Maximum atomic spin moment and density of states near the Fermi level of point defects in crystals that contain iron from calculation

Calculations with VASP 6.6.1 at the PBE level yielded the maximum atomic spin moment and density of states near the Fermi level reported below for 7 point defects in crystals that contain iron.

```
crystal,crystal structure,defect,max. spin moment of an atom (μB),DOS within 0.4 eV of the Fermi level (states/eV per atom)
AlFe,CsCl type,"Fe vacancy, cell of 31 atoms",1.93,1.05
Fe2As,P4/nmm,25% Ge,2.47,0.97
Fe5Ni4Pt,P2/m,25% Cu,2.71,0.77
FeCo,CsCl type,25% Ru,2.84,0.76
Fe9Co7,Pm-3m,"Zn-doped, cell of 32 atoms",2.77,0.64
Li2FeTe2,P-4m2,25% W,3.13,0.54
SrFeO2,P4/mmm,6.25% P,3.02,0.53
```

The maximum atomic spin moment is largest for Li2FeTe2 with 25% W (3.13 μB) and smallest for the Fe vacancy in AlFe (1.93 μB). The density of states near the Fermi level tends to decrease as the maximum atomic spin moment increases, so that crystals whose maximum atomic spin moment is larger mostly show a lower density of states near the Fermi level. This trend does not hold for every pair, however. Of FeCo with 25% Ru and Zn-doped Fe9Co7, FeCo with 25% Ru has the larger maximum atomic spin moment (2.84 μB against 2.77 μB), yet its density of states near the Fermi level (0.76 states/eV per atom) is higher than that of Zn-doped Fe9Co7 (0.64 states/eV per atom).